Crystals that contain fluorine: calculated density, volume per atom and band gap

For this numerical experiment the density, volume per atom and band gap of 17 crystals that contain fluorine were calculated with PBEsol, using VASP 6.6.1, and the results are collected in the following table. The mean atomic mass is included for comparison. It follows from the formula and is not an outcome of the calculations.

```json
[
  {"crystal": "KMgF3", "structure": "R-3m", "density (g/cm³)": 3.2, "mean atomic mass (u)": 24.08, "volume per atom (Å³)": 12.66, "band gap (eV)": 7.0},
  {"crystal": "SrTlF3", "structure": "cubic perovskite", "density (g/cm³)": 5.6, "mean atomic mass (u)": 69.80, "volume per atom (Å³)": 20.66, "band gap (eV)": 4.3},
  {"crystal": "HgF2", "structure": "fluorite", "density (g/cm³)": 9.3, "mean atomic mass (u)": 79.53, "volume per atom (Å³)": 14.22, "band gap (eV)": 0.8},
  {"crystal": "PbF2", "structure": "Pnma", "density (g/cm³)": 8.6, "mean atomic mass (u)": 81.73, "volume per atom (Å³)": 15.72, "band gap (eV)": 4.2},
  {"crystal": "KF", "structure": "P6_3/mmc", "density (g/cm³)": 2.1, "mean atomic mass (u)": 29.05, "volume per atom (Å³)": 22.73, "band gap (eV)": 5.4},
  {"crystal": "Cs2BrF", "structure": "R-3m", "density (g/cm³)": 4.3, "mean atomic mass (u)": 91.18, "volume per atom (Å³)": 34.98, "band gap (eV)": 4.4},
  {"crystal": "CsSnF3", "structure": "cubic perovskite", "density (g/cm³)": 4.9, "mean atomic mass (u)": 61.72, "volume per atom (Å³)": 21.00, "band gap (eV)": 1.4},
  {"crystal": "CaF2", "structure": "fluorite", "density (g/cm³)": 3.2, "mean atomic mass (u)": 26.02, "volume per atom (Å³)": 13.31, "band gap (eV)": 7.2},
  {"crystal": "K4Mg3CuF12", "structure": "P4/mmm", "density (g/cm³)": 3.4, "mean atomic mass (u)": 26.04, "volume per atom (Å³)": 12.70, "band gap (eV)": 2.5},
  {"crystal": "MgF2", "structure": "Pa-3", "density (g/cm³)": 3.4, "mean atomic mass (u)": 20.77, "volume per atom (Å³)": 10.03, "band gap (eV)": 6.9},
  {"crystal": "NaF", "structure": "rock salt", "density (g/cm³)": 2.8, "mean atomic mass (u)": 20.99, "volume per atom (Å³)": 12.38, "band gap (eV)": 6.2},
  {"crystal": "CaF3", "structure": "I4/mmm", "density (g/cm³)": 3.6, "mean atomic mass (u)": 24.27, "volume per atom (Å³)": 11.11, "band gap (eV)": 0.0},
  {"crystal": "KMgF3", "structure": "cubic perovskite", "density (g/cm³)": 3.2, "mean atomic mass (u)": 24.08, "volume per atom (Å³)": 12.63, "band gap (eV)": 7.2},
  {"crystal": "KMgF3", "structure": "P4/mmm", "density (g/cm³)": 3.2, "mean atomic mass (u)": 24.08, "volume per atom (Å³)": 12.66, "band gap (eV)": 7.1},
  {"crystal": "NaHF2", "structure": "R-3m", "density (g/cm³)": 2.2, "mean atomic mass (u)": 15.50, "volume per atom (Å³)": 11.89, "band gap (eV)": 6.8},
  {"crystal": "LiF", "structure": "rock salt", "density (g/cm³)": 2.7, "mean atomic mass (u)": 12.97, "volume per atom (Å³)": 8.05, "band gap (eV)": 9.1},
  {"crystal": "MgGaF5", "structure": "P2/m", "density (g/cm³)": 3.8, "mean atomic mass (u)": 27.00, "volume per atom (Å³)": 11.85, "band gap (eV)": 3.5}
]
```

A general tendency emerges from the data, in that a larger volume per atom is usually found in crystals with a higher mean atomic mass. An exception to the trend appears when MgGaF5 is compared with KMgF3 (R-3m). The mean atomic mass of MgGaF5, 27.00 u, is higher than that of KMgF3 (R-3m), 24.08 u, and still its volume per atom is smaller, 11.85 Å³ against 12.66 Å³. Of all the crystals listed, Cs2BrF shows the largest volume per atom (34.98 Å³) and LiF the smallest (8.05 Å³).